# Table of maximum atomic orbital moment and density of states near the Fermi level for point defects in crystals that contain iron

This table summarises the maximum atomic orbital moment and density of states near the Fermi level of 6 point defects in crystals that contain iron. Each value comes from an r2SCAN+SOC calculation run in VASP. These calculations start from structures that had already been relaxed with r2SCAN.

```
crystal  crystal structure    defect  max. orbital moment of an atom (μB)  DOS within 0.4 eV of the Fermi level (states/eV per atom)
FeCo2Ge            Heusler    25% Ni                                0.060                                                        0.4
FeCo             CsCl type  12.5% Sc                                0.065                                                        0.4
HfFe2          cubic Laves    25% Ta                                0.049                                                        0.6
Fe                     bcc  12.5% Pd                                0.049                                                        0.6
Fe11Si5              Pm-3m    20% Sb                                0.047                                                        0.6
AlFe3                Fm-3m    25% Pb                                0.074                                                        0.7
```

No clear trend links the density of states near the Fermi level to the maximum atomic orbital moment across this set. AlFe3 with 25% Pb tops the table for maximum atomic orbital moment with 0.074 μB, while Fe11Si5 with 20% Sb comes last with 0.047 μB.